# Crystals that contain cobalt: maximum atomic spin moment, mean nearest-neighbour distance and formation energy

I calculated the maximum atomic spin moment, mean nearest-neighbour distance and formation energy of 10 crystals that contain cobalt with PBEsol, using the unnamed plane-wave code, and the values are collected in the table below.

| crystal | structure | max. spin moment of an atom (μB) | mean nearest-neighbour distance (Å) | formation energy (eV/atom) |
|---|---|---|---|---|
| CdCo3O4 | Pm | 2.33 | 1.9488 | -0.6559 |
| Lu2TiCoO6 | Fm-3m | 0.73 | 2.0214 | -2.5202 |
| Ti2CoNiO6 | R3 | 2.38 | 1.9021 | -2.1191 |
| FeCo8Ni3 | P-31m | 2.42 | 2.4500 | 0.0112 |
| KMnCoAs2 | I-4m2 | 2.06 | 2.5337 | -0.3655 |
| ThCo2Sn2 | P4/nmm | 0.67 | 2.6250 | -0.3713 |
| Co3Pd3Mo2 | Pmmm | 0.68 | 2.5722 | 0.1058 |
| In2Co2Au | P3m1 | 0.87 | 2.5540 | 0.0928 |
| CoRu2Sn | P4_2/mmc | 1.98 | 2.6080 | 0.2110 |
| CoAg4 | I4/m | 1.76 | 2.7641 | 0.2834 |

As far as I can see, formation energy and mean nearest-neighbour distance tend to rise together here. One case that goes against this is In2Co2Au and ThCo2Sn2: In2Co2Au has the higher formation energy of the two (0.0928 eV/atom against -0.3713 eV/atom), yet its mean nearest-neighbour distance of 2.5540 Å is smaller than the 2.6250 Å of ThCo2Sn2.

I get the highest formation energy for CoAg4 (0.2834 eV/atom) and the lowest formation energy for Lu2TiCoO6 (-2.5202 eV/atom). The 3 crystals that contain oxygen have a mean formation energy of -1.7651 eV/atom. For the others it is -0.0047 eV/atom.

One caveat: calculations of this sort cannot confirm that every crystal here can be made, and some are only known on paper.